This table covers gap between filled and empty levels and maximum atomic spin moment for 9 point defects in crystals that contain oxygen. The numbers come from calculations. They were run in the unnamed plane-wave code with PBE.

| crystal | crystal structure | defect | gap between filled and empty levels (eV) | max. spin moment of an atom (μB) |
|---|---|---|---|---|
| ZrHfTi2O8 | Pmm2 | In-doped, cell of 24 atoms | 0.000 | 0.451 |
| Ba4Ti2PtO10 | Cmce | Ti vacancy, cell of 33 atoms | 0.000 | 0.616 |
| LiCrSi2O6 | C2/c | Si-on-Cr antisite, cell of 40 atoms | 0.000 | 2.800 |
| Sr2ScVO6 | I4/m | O vacancy (6-fold site), cell of 29 atoms | 0.000 | 0.654 |
| Hf3GeO8 | C2 | Hf vacancy (site 1 of 2), cell of 23 atoms | 0.078 | 0.370 |
| RbBe2BO3F2 | R32 | F vacancy, cell of 35 atoms | 0.508 | 0.048 |
| SrMn2O4 | I4_1/a | Sr vacancy, cell of 27 atoms | 0.523 | 2.923 |
| BaBe3O4 | P-62c | Cl-doped, cell of 64 atoms | 0.657 | 0.035 |
| MnSnO3 | R-3 | Sn-on-Mn antisite, cell of 40 atoms | 0.851 | 4.052 |

Sort the crystals by maximum atomic spin moment. The gap between filled and empty levels then shows no clear order.